Calculated band gaps of crystals of space group C2

The table lists the band gaps of 6 crystals of space group C2, calculated with PBE+D4 in VASP. Before these calculations, the structures were relaxed with PBEsol. No calculation was needed for the mean atomic mass, which followed from the formula.

| crystal | mean atomic mass (u) | band gap (eV) |
|---|---|---|
| Ga2Cd2BiSbS8 | 68.0 | 1.00 |
| Li6HS2Cl | 14.2 | 3.34 |
| Na6HS2Cl | 23.9 | 2.67 |
| Cu6HS2Cl | 48.2 | 0.43 |
| Ag6HS2Cl | 74.8 | 0.99 |
| K6HS2Cl | 33.5 | 2.25 |

The band gap was largest for Li6HS2Cl, with 3.34 eV, and smallest for Cu6HS2Cl, with 0.43 eV. In general, the mean atomic mass was lower where the band gap was larger. Ga2Cd2BiSbS8 (band gap 1.00 eV, mean atomic mass 68.0 u) and Cu6HS2Cl (band gap 0.43 eV, mean atomic mass 48.2 u) did not fit: the crystal with the larger band gap had the higher mean atomic mass. Down one group of the periodic table, the band gap fell steadily: Li6HS2Cl 3.34 eV, Na6HS2Cl 2.67 eV, K6HS2Cl 2.25 eV.